## Calculated effective electron mass and minimum optical phonon frequency of crystals of space group R3m

The following data cover 10 crystals of space group R3m. Their effective electron mass and minimum optical phonon frequency were calculated with PBEsol, using Quantum ESPRESSO.

| crystal | electron mass (mₑ) | min. optical phonon at Γ (cm⁻¹) |
|---|---|---|
| TlNO3 | 1.6 | 77 |
| MgPbTeSe | 0.2 | 66 |
| MgGaInO4 | 0.2 | 99 |
| CuTeCN | 0.7 | 114 |
| MgZnSe2 | 0.1 | 50 |
| AlGaAsP | 0.1 | 80 |
| ScAlMgO4 | 0.8 | 140 |
| MgTiO3 | 0.4 | −103 |
| BaSrPI | 0.4 | 59 |
| MgSiN2 | 0.3 | 198 |

Of the crystals listed, 3 contain nitrogen. Their mean effective electron mass is 0.9 mₑ, compared with 0.3 mₑ for the others. Within this set of crystals, the effective electron mass cannot be read off from the minimum optical phonon frequency.

In the table of phonon frequencies, negative values denote imaginary frequencies, which indicate that the structure is not stable in this form. Calculations of this kind do not show whether all of these crystals can be made, and some of them exist only on paper.